Crystals that contain iridium: c-axis Drude plasma energies

Using VASP with PBEsol, the c-axis Drude plasma energies were calculated for 11 crystals that contain iridium, and the results are collected below. The mean atomic mass column follows from the formulas and is not an outcome of the calculations.

| crystal | structure | mean atomic mass (u) | c-axis Drude plasma energy (eV) |
|---|---|---|---|
| NaIrSi3 | I4mm | 59.89 | 4.03 |
| Al3CuIr | P3m1 | 67.34 | 4.03 |
| Co4Ir | I4/mmm | 85.59 | 4.60 |
| Co2NiIr | P-6m2 | 92.19 | 4.55 |
| Co3Ir | P4/mmm | 92.25 | 5.47 |
| BaIr2B2 | I4/mmm | 108.68 | 2.75 |
| Ir2SiGe | P4/mmm | 121.29 | 7.15 |
| IrRu3 | P-6m2 | 123.86 | 7.20 |
| Ag3Ir | P-6m2 | 128.96 | 5.62 |
| AlIr2W | P4/mmm | 148.82 | 5.82 |
| NiIr3 | P4/mmm | 158.84 | 6.90 |

A higher mean atomic mass is, for the most part, accompanied by a higher c-axis Drude plasma energy. The tendency does not hold for BaIr2B2 compared with Co4Ir. Although the mean atomic mass of BaIr2B2 is higher, 108.68 u as opposed to 85.59 u, its c-axis Drude plasma energy of 2.75 eV is lower than the 4.60 eV of Co4Ir.